Listed below are the density and mean nearest-neighbour distance of 14 crystals with the rock-salt structure, as calculated using revPBE and the SIESTA code. The mean atomic mass was obtained from the formula and not from the calculations.

| crystal | density (g/cm³) | mean nearest-neighbour distance (Å) | mean atomic mass (u) |
|---|---|---|---|
| LaBi | 7.638 | 3.36 | 173.9 |
| LaAs | 5.856 | 3.12 | 106.9 |
| LaP | 4.983 | 3.05 | 84.9 |
| SiPb | 7.484 | 2.97 | 117.6 |
| LaN | 6.627 | 2.68 | 76.5 |
| SiGe | 4.481 | 2.65 | 50.4 |
| ZnS | 4.660 | 2.59 | 48.7 |
| TiSi | 3.743 | 2.56 | 38.0 |
| NiAs | 7.289 | 2.48 | 66.8 |
| HgO | 11.819 | 2.48 | 108.3 |
| InN | 7.923 | 2.38 | 64.4 |
| ScN | 4.195 | 2.27 | 29.5 |
| ZnO | 6.609 | 2.17 | 40.7 |
| NiH | 7.491 | 1.88 | 29.9 |

Crystals with a higher mean atomic mass tend to have a larger mean nearest-neighbour distance as well. One departure from the trend involves HgO and SiGe: HgO has the higher mean atomic mass of the two (108.3 u versus 50.4 u) but the smaller mean nearest-neighbour distance (2.48 Å versus 2.65 Å). In the series LaN 2.68 Å, LaP 3.05 Å, LaAs 3.12 Å, the mean nearest-neighbour distance increases consistently as one element moves down its group. As is typical of revPBE, the calculated volumes are slightly too large, which makes the densities slightly too low.